For 18 films that contain lanthanum, the surface energy, mean nearest-neighbour distance and work function listed here come from calculations with PBEsol, carried out in VASP.

```
crystal,crystal structure,film,surface energy (J/m²),mean nearest-neighbour distance (Å),work function (eV)
LaS(001),rock salt,11.6 Å,0.69,2.83,2.21
La2CCl(11-20),R-3m,7.6 Å,1.01,2.55,2.44
La2InNi2(100),P4/mbm,7.5 Å,1.20,2.58,2.67
LaTe(001),rock salt,16.0 Å,0.45,3.14,2.91
LaMgAg2(110),Heusler,7.6 Å,0.87,2.98,2.99
LaSi(001),Pnma,9.0 Å,1.24,2.76,3.29
La2BiSb(11-20),R-3m,9.2 Å,0.99,3.15,3.48
LaTl3(111),Cu3Au type,11.1 Å,0.71,3.32,3.52
LaSb(110),rock salt,6.8 Å,1.09,3.18,3.53
LaInRh2Sb(100),I4mm,6.6 Å,1.24,2.62,3.59
LaSn3(111),Cu3Au type,10.9 Å,0.65,3.21,3.66
LiLaBi2(100),P4/nmm,9.1 Å,0.97,2.92,3.76
LaSb2(110),Cmce,6.6 Å,0.78,3.04,3.77
LaAl3Cu(100),I4mm,6.4 Å,1.45,2.59,3.86
LaNi2B2C(100),I4/mmm,5.6 Å,1.96,1.85,3.86
LaHg2(11-20),P6/mmm,12.5 Å,0.99,3.04,3.92
LaCu2Sn2(100),P4/nmm,4.5 Å,1.03,2.68,4.10
LaB6(111),Pm-3m,7.2 Å,1.83,1.83,4.50
```

LaB6(111) has the smallest mean nearest-neighbour distance in the table (1.83 Å), and LaTl3(111) the largest (3.32 Å). The mean nearest-neighbour distance and the surface energy tend to pull in opposite directions: where the mean nearest-neighbour distance is larger, the surface energy is usually lower. The comparison between LaSb(110) and LaS(001) breaks the pattern. The mean nearest-neighbour distance is 3.18 Å for LaSb(110) and 2.83 Å for LaS(001), but the surface energy of LaSb(110), 1.09 J/m², is higher than the 0.69 J/m² found for LaS(001).